The table lists the mean nearest-neighbour distance, band gap and lattice parameter c of 10 crystals of space group P6_3mc, which I calculated with revPBE in SIESTA. The mean atomic mass requires no calculation beyond the formula itself.

```json
[
  {"crystal": "TaGaC2", "mean nearest-neighbour distance (Å)": 2.040, "mean atomic mass (u)": 68.67, "band gap (eV)": 0.601, "c (Å)": 10.943},
  {"crystal": "TaSiC2", "mean nearest-neighbour distance (Å)": 1.981, "mean atomic mass (u)": 58.26, "band gap (eV)": 0.000, "c (Å)": 11.167},
  {"crystal": "PbS", "mean nearest-neighbour distance (Å)": 2.915, "mean atomic mass (u)": 119.63, "band gap (eV)": 0.671, "c (Å)": 7.634},
  {"crystal": "VGaC2", "mean nearest-neighbour distance (Å)": 1.931, "mean atomic mass (u)": 36.17, "band gap (eV)": 0.426, "c (Å)": 10.556},
  {"crystal": "HfGeO4", "mean nearest-neighbour distance (Å)": 1.802, "mean atomic mass (u)": 52.52, "band gap (eV)": 4.640, "c (Å)": 9.912},
  {"crystal": "Ti3NbO8", "mean nearest-neighbour distance (Å)": 1.969, "mean atomic mass (u)": 30.37, "band gap (eV)": 0.000, "c (Å)": 9.407},
  {"crystal": "NbSiC2", "mean nearest-neighbour distance (Å)": 1.980, "mean atomic mass (u)": 36.25, "band gap (eV)": 0.000, "c (Å)": 11.208},
  {"crystal": "ZrSiC2", "mean nearest-neighbour distance (Å)": 1.996, "mean atomic mass (u)": 35.83, "band gap (eV)": 0.932, "c (Å)": 11.343},
  {"crystal": "HfSiC2", "mean nearest-neighbour distance (Å)": 1.991, "mean atomic mass (u)": 57.65, "band gap (eV)": 1.120, "c (Å)": 11.238},
  {"crystal": "TiSiC2", "mean nearest-neighbour distance (Å)": 1.955, "mean atomic mass (u)": 24.99, "band gap (eV)": 1.246, "c (Å)": 10.796}
]
```

At the top of the range in lattice parameter c is ZrSiC2 with 11.343 Å, at the bottom PbS with 7.634 Å. The mean nearest-neighbour distance and the lattice parameter c do not appear to be related in any clear way here. Split by whether they contain carbon, the crystals give mean lattice parameters c of 11.036 Å (the 7 that do) and 8.984 Å (the rest).